### Computed formation energy, band gap on the k-point mesh and maximum atomic spin moment for crystals of space group P-1 that contain oxygen

Calculations with PBE+U in VASP were carried out for 8 crystals of space group P-1 that contain oxygen. The resulting formation energy, band gap on the k-point mesh and maximum atomic spin moment are summarized in the table. Zero stands for any gap under 0.1 eV.

| crystal | formation energy (eV/atom) | gap on the k-point mesh (eV) | max. spin moment of an atom (μB) |
|---|---|---|---|
| KMnPO4 | -2.605 | 3.3 | 4.6 |
| FeCoC2O6 | -1.736 | 2.8 | 3.8 |
| Cs4NiGe2O7 | -1.914 | 2.5 | 1.8 |
| Rb2K2Mn3O5 | -1.683 | 1.1 | 4.5 |
| Rb2CrI6O18 | -1.154 | 0.9 | 2.2 |
| V4Mn3Fe2O18 | -2.030 | 0.6 | 4.2 |
| NbVO2F3 | -3.075 | 0.4 | 1.9 |
| Li3Mn4FeO8 | -2.048 | 0.0 | 4.4 |

For the crystals considered here, formation energy and band gap on the k-point mesh vary largely independently of each other.